## Summary of net spin moment per atom, work function and surface energy across films that contain ruthenium

You'll find 8 films that contain ruthenium listed below together with their net spin moment per atom, work function and surface energy, each calculated with PBE using VASP.

```
crystal       crystal structure    film  net moment per atom (μB)  work function (eV)  surface energy (J/m²)
Co2RhRu(110)             P4/mmm   3.7 Å                     1.041                4.75                  2.446
ZrCrRu2(110)             P4/mmm   6.7 Å                     0.485                4.27                  2.006
CeRuPO(100)              P4/nmm   4.0 Å                     0.175                4.09                  1.371
CoRu2Sn(110)            Heusler   4.4 Å                     0.724                4.54                  1.441
FeRu2Si(110)            Heusler   6.3 Å                     0.862                4.73                  2.172
Co5Ru(001)                 P2/m  18.6 Å                     1.453                4.96                  2.172
Fe2Ru(100)                 Fmmm   5.7 Å                     1.756                4.20                  2.459
FeRu(110)             CsCl type   4.2 Å                     1.361                4.75                  2.247
```

Fe2Ru(100) has the largest net spin moment per atom in the table, at 1.756 μB, and CeRuPO(100) the smallest, at 0.175 μB. If you compare two crystals, the one with the larger net spin moment per atom usually has the higher surface energy as well. The trend breaks down for Co5Ru(001) and Co2RhRu(110). Although Co5Ru(001) has the larger net spin moment per atom of the two (1.453 μB and 1.041 μB), its surface energy is lower than that of Co2RhRu(110) (2.172 J/m² and 2.446 J/m²). The 3 crystals that contain iron have a mean net spin moment per atom of 1.326 μB, compared with 0.776 μB for the rest.